Values of basal-plane Drude plasma energy and lattice parameter a for 8 crystals of the CdI2 type. They were calculated in the unnamed code with r2SCAN.

| crystal | basal-plane Drude plasma energy (eV) | a (Å) |
|---|---|---|
| NbW2 | 7.58 | 4.537 |
| CaSi2 | 3.20 | 3.881 |
| Zr2C | 3.85 | 3.330 |
| Sc2C | 2.92 | 3.322 |
| Hf2C | 4.48 | 3.280 |
| Ti2C | 3.87 | 3.059 |
| Ti2O | 3.19 | 2.953 |
| PtRu2 | 9.00 | 2.708 |

In this table, lattice parameter a and basal-plane Drude plasma energy show no clear relation. Basal-plane Drude plasma energy ranges from 2.92 eV for Sc2C to 9.00 eV for PtRu2.